**Crystals with the antifluorite structure that contain platinum, calculated elastic constant C12 and lattice parameter a**

The table lists elastic constant C12 and lattice parameter a for 6 crystals with the antifluorite structure that contain platinum. All values were calculated with PET-OMAD-S in UPET 0.3.1.

```
crystal,C12 (GPa),a (Å)
Cu2Pt,145,5.718
Ag2Pt,121,6.168
Ga2Pt,112,5.919
Al2Pt,109,5.895
In2Pt,82,6.374
K2Pt,-1,7.480
```

A higher elastic constant C12 tends to go with a smaller lattice parameter a. This is a tendency, not a strict rule. Ag2Pt and Al2Pt go against this tendency. Ag2Pt has the higher elastic constant C12 of the two (121 GPa against 109 GPa). Yet its lattice parameter a is larger: 6.168 Å against 5.895 Å. For Cu2Pt the elastic constant C12 is 145 GPa, the highest value here. For K2Pt it is -1 GPa, the lowest value.